**Formation energy and density of crystals of space group R-3m**

The values of formation energy and density in this table are calculated, not measured. They come from r2SCAN runs in VASP 6.6.1 for 9 crystals of space group R-3m.

| crystal | formation energy (eV/atom) | density (g/cm³) |
|---|---|---|
| TiSn3Te8 | -0.2757 | 6.025 |
| CuSbF4 | -1.8341 | 5.404 |
| NaFeO2 | -1.7727 | 4.376 |
| Ta2Nb3C5 | -0.7144 | 10.377 |
| Nb2BC | -0.6726 | 7.383 |
| ZrHfH4 | -0.5845 | 8.511 |
| Ti4NbN5 | -1.8163 | 6.024 |
| Cs4HgP2 | -0.4824 | 4.152 |
| SrPbF4 | -3.4572 | 6.214 |

- Ta2Nb3C5 has the highest density in the table, at 10.377 g/cm³. Cs4HgP2 has the lowest, at 4.152 g/cm³.
- In this set, the formation energy does not follow the density in any clear way.
- Split the table into the 3 crystals that contain niobium and the rest. The mean density is 7.928 g/cm³ for the first group and 5.780 g/cm³ for the second.
- The density hardly separates TiSn3Te8 (6.025 g/cm³) from Ti4NbN5 (6.024 g/cm³). The formation energy does, with -0.2757 eV/atom against -1.8163 eV/atom.